**Computed formation energy, minimum direct gap and volume per atom, crystals of space group Cm**

For 9 crystals of space group Cm, the table gives the formation energy, minimum direct gap and volume per atom as calculated with PBE+D3(BJ) in VASP 6.6.1.

```
crystal	formation energy (eV/atom)	minimum direct gap (eV)	volume per atom (Å³)
AlB3PN3	-0.56	1.4	11.0
ZnSnO2	-1.32	1.2	16.3
MoTeSe	-0.46	1.0	22.0
ZrHf2SeS5	-1.63	0.9	22.1
Sn5SeS9	-0.51	1.1	22.8
Ga2InSe2S	-0.57	0.8	25.1
MgCdBr2Cl2	-1.49	3.5	25.8
Cd3HgBr3Cl5	-1.01	2.4	26.8
InBi2SbTe3Se3	-0.28	0.4	29.9
```

Sorting by minimum direct gap does not bring the volume per atom values into any clear order. At the top of the range for volume per atom stands InBi2SbTe3Se3 with 29.9 Å³. At the bottom stands AlB3PN3 with 11.0 Å³.